## Calculated densities of states near the Fermi level of crystals of space group P-6m2

Calculations with rev-vdW-DF2 in CP2K provided the densities of states near the Fermi level of 12 crystals of space group P-6m2, which are summarized in the table below. The crystal structures used here had been relaxed beforehand with PBE+D3(BJ). The mean atomic mass requires no calculation of the crystal. It is obtained from the formula alone.

| crystal | DOS within 0.2 eV of the Fermi level (states/eV per atom) | mean atomic mass (u) |
|---|---|---|
| WSbBr | 0.747 | 129 |
| VReTe2S2 | 0.534 | 93 |
| TiNbS4 | 0.510 | 45 |
| WPBr | 0.822 | 98 |
| ZrReSe4 | 0.623 | 99 |
| ReTeS | 0.884 | 115 |
| WAsBr | 0.739 | 113 |
| NbWSe2S2 | 0.477 | 83 |
| TaWTe2S2 | 0.613 | 114 |
| ReMoSe4 | 0.532 | 100 |
| SnTeS | 0.430 | 93 |
| WBiBr | 0.825 | 158 |

At the upper end of the density of states near the Fermi level column stands ReTeS with 0.884 states/eV per atom. At the lower end stands SnTeS with 0.430 states/eV per atom. The density of states near the Fermi level and the mean atomic mass tend to rise together: a higher density of states near the Fermi level usually comes with a higher mean atomic mass. Against this trend, WPBr has a higher density of states near the Fermi level than TaWTe2S2 (0.822 states/eV per atom versus 0.613 states/eV per atom), and still the mean atomic mass of WPBr is lower: 98 u against 114 u. The same kind of deviation is seen between TiNbS4 and SnTeS. The density of states near the Fermi level of TiNbS4 is higher than that of SnTeS (0.510 states/eV per atom and 0.430 states/eV per atom), and yet the mean atomic mass of TiNbS4 is lower, at 45 u against 93 u. The density of states near the Fermi level is almost equal for WPBr (0.822 states/eV per atom) and WBiBr (0.825 states/eV per atom), whereas the mean atomic mass is 98 u for the former and 158 u for the latter.

The results here do not indicate whether every crystal listed can be made. Several may exist only on paper.